### Change in volume per atom and distance to the site's neighbours of point defects in crystals that contain selenium

Here we compare 14 point defects in crystals that contain selenium by their change in volume per atom and distance to the site's neighbours. All values come from calculations with PBE+D3(BJ) in VASP.

| crystal | crystal structure | defect | change in volume (%) | mean distance to neighbours (Å) |
|---|---|---|---|---|
| GaInTeSe | P3m1 | 25% As | −3.37 | 2.4548 |
| AlSbSe3 | P3m1 | 25% Ti | −2.96 | 2.6043 |
| HfSe2 | CdI2 type | 12.5% N, −0.5% biaxial strain in the (0001) plane | −2.50 | 2.0537 |
| MoSeS | P-6m2 | 12.5% N | −1.46 | 2.0151 |
| ZrHf2Se6 | P-3m1 | 4.17% P | −1.16 | 2.5558 |
| GaInSeS | P-6m2 | P-doped, cell of 32 atoms | −0.92 | 2.3624 |
| WMoSe4 | P-6m2 | V-doped, cell of 24 atoms | −0.73 | 2.4788 |
| W4Se7S | P3m1 | Ta-doped, cell of 36 atoms | 0.26 | 2.5118 |
| PtSe2 | CdI2 type | Cl-doped, −2% biaxial strain in the (0001) plane, cell of 27 atoms | 0.69 | 2.5811 |
| In4Se3S | P3m1 | 6.25% Pb, +1% biaxial strain in the (0001) plane | 1.01 | 2.8036 |
| InSbTe2Se | R3m | 25% Bi | 1.17 | 2.9779 |
| Se | P3_121 | 3.7% Cl | 1.41 | 2.7594 |
| Hf2TiSe3S3 | P3m1 | Bi-doped, cell of 36 atoms | 1.58 | 2.8802 |
| GaIn3Se4 | P3m1 | 25% Sb, −2% biaxial strain in the (0001) plane | 3.10 | 2.9156 |

When we move to crystals whose change in volume per atom is larger, the distance to the site's neighbours mostly becomes larger too. The tendency does not hold for P-doped GaInSeS and AlSbSe3 with 25% Ti. Although P-doped GaInSeS has a larger change in volume per atom (−0.92 % against −2.96 %), its distance to the site's neighbours is smaller than that of AlSbSe3 with 25% Ti (2.3624 Å against 2.6043 Å). Of all entries, GaIn3Se4 with 25% Sb has the largest change in volume per atom, at 3.10 %, and GaInTeSe with 25% As the smallest change in volume per atom, at −3.37 %.